Maximum zone-centre phonon frequency without LO shift and shear modulus of crystals of four elements

Below are maximum zone-centre phonon frequency without LO shift and shear modulus of 9 crystals of four elements. All values come from PET-OMAD-S calculations in UPET 0.3.1.

| crystal | max. phonon at Γ, no LO shift (cm⁻¹) | shear modulus (GPa) |
|---|---|---|
| ZrTaMoSi6 (P2) | 394.77 | 113.2 |
| Mg2SiGeN4 (P2_1) | 885.33 | 91.5 |
| ScHfTi2Si4 (Pm) | 429.62 | 86.4 |
| Ba2NbInO6 (P4/mmm) | 716.56 | 80.4 |
| AlGa2As2N (I-4m2) | 452.05 | 41.7 |
| HfNbSiGe (Pmm2) | 392.17 | 38.0 |
| ScAgTeS (Pmm2) | 310.46 | 30.6 |
| NaSc2AgTe4 (P4/mmm) | 244.15 | 25.3 |
| AlIn5Sb4As2 (Cm) | 298.01 | 21.1 |

Crystals with a higher shear modulus mostly have a higher maximum zone-centre phonon frequency without LO shift. One exception is ZrTaMoSi6 compared with Ba2NbInO6: its shear modulus is higher (113.2 GPa against 80.4 GPa), but its maximum zone-centre phonon frequency without LO shift is lower (394.77 cm⁻¹ against 716.56 cm⁻¹). Of the crystals listed, 3 contain scandium. Their mean maximum zone-centre phonon frequency without LO shift is 328.08 cm⁻¹, compared with 523.15 cm⁻¹ for the others. Of the crystals listed, Mg2SiGeN4 has the highest maximum zone-centre phonon frequency without LO shift (885.33 cm⁻¹) and NaSc2AgTe4 the lowest maximum zone-centre phonon frequency without LO shift (244.15 cm⁻¹).